The values in the following table, the band gap, ionisation energy and surface energy of 16 films that contain magnesium, were obtained from HSE06 calculations in the unnamed plane-wave code.

<table>
<tr><th>crystal</th><th>crystal structure</th><th>film</th><th>band gap (eV)</th><th>ionisation energy (eV)</th><th>surface energy (J/m²)</th></tr>
<tr><td>Mg2InCuS4(100)</td><td>I-42m</td><td>8.4 Å</td><td>2.336</td><td>5.80</td><td>1.147</td></tr>
<tr><td>MgZn2N2(10-11)</td><td>P-3m1</td><td>7.7 Å</td><td>1.440</td><td>4.42</td><td>1.061</td></tr>
<tr><td>Mg2C(111)</td><td>antifluorite</td><td>15.7 Å</td><td>1.454</td><td>3.25</td><td>0.952</td></tr>
<tr><td>MgZn2P2(11-20)</td><td>P-3m1</td><td>9.8 Å</td><td>1.289</td><td>4.95</td><td>0.840</td></tr>
<tr><td>MgVO3(010)</td><td>Cmcm</td><td>20.3 Å</td><td>3.592</td><td>6.66</td><td>0.812</td></tr>
<tr><td>Mg2CdSeS2(100)</td><td>Cmc2_1</td><td>12.3 Å</td><td>3.556</td><td>6.81</td><td>0.547</td></tr>
<tr><td>Mg2ZnCd2S5(100)</td><td>Imm2</td><td>6.0 Å</td><td>3.147</td><td>6.56</td><td>0.527</td></tr>
<tr><td>SrMg2As2(10-11)</td><td>P-3m1</td><td>6.8 Å</td><td>2.181</td><td>4.24</td><td>0.515</td></tr>
<tr><td>Mg2V2O7(110)</td><td>C2/m</td><td>15.1 Å</td><td>4.415</td><td>8.55</td><td>0.505</td></tr>
<tr><td>Mg2ZnSe2S(100)</td><td>Cmc2_1</td><td>18.5 Å</td><td>3.580</td><td>6.69</td><td>0.481</td></tr>
<tr><td>MgAg2GeTe4(100)</td><td>I-42m</td><td>12.7 Å</td><td>0.958</td><td>6.03</td><td>0.392</td></tr>
<tr><td>Mg2Zn2HgSe5(100)</td><td>I-4m2</td><td>6.2 Å</td><td>2.266</td><td>5.92</td><td>0.392</td></tr>
<tr><td>MgHgS2(010)</td><td>Cm</td><td>8.2 Å</td><td>2.755</td><td>6.70</td><td>0.388</td></tr>
<tr><td>MgTe(11-20)</td><td>NiAs type</td><td>12.5 Å</td><td>2.377</td><td>6.21</td><td>0.330</td></tr>
<tr><td>MgHgTe2(110)</td><td>I-42d</td><td>9.1 Å</td><td>2.204</td><td>5.86</td><td>0.224</td></tr>
<tr><td>MgZn2Hg2Te5(100)</td><td>I-4m2</td><td>4.5 Å</td><td>2.240</td><td>5.56</td><td>0.168</td></tr>
</table>

Crystals with a larger band gap tend to have a higher ionisation energy as well. One exception is SrMg2As2(10-11), which has a larger band gap than MgAg2GeTe4(100) (2.181 eV against 0.958 eV) but a lower ionisation energy (4.24 eV against 6.03 eV). Mg2C(111) and MgZn2P2(11-20) also go against the tendency. With 1.454 eV for Mg2C(111) and 1.289 eV for MgZn2P2(11-20), Mg2C(111) has the larger band gap, and yet its ionisation energy of 3.25 eV is lower than that of MgZn2P2(11-20) at 4.95 eV. The ionisation energy ranges from 3.25 eV for Mg2C(111) up to 8.55 eV for Mg2V2O7(110).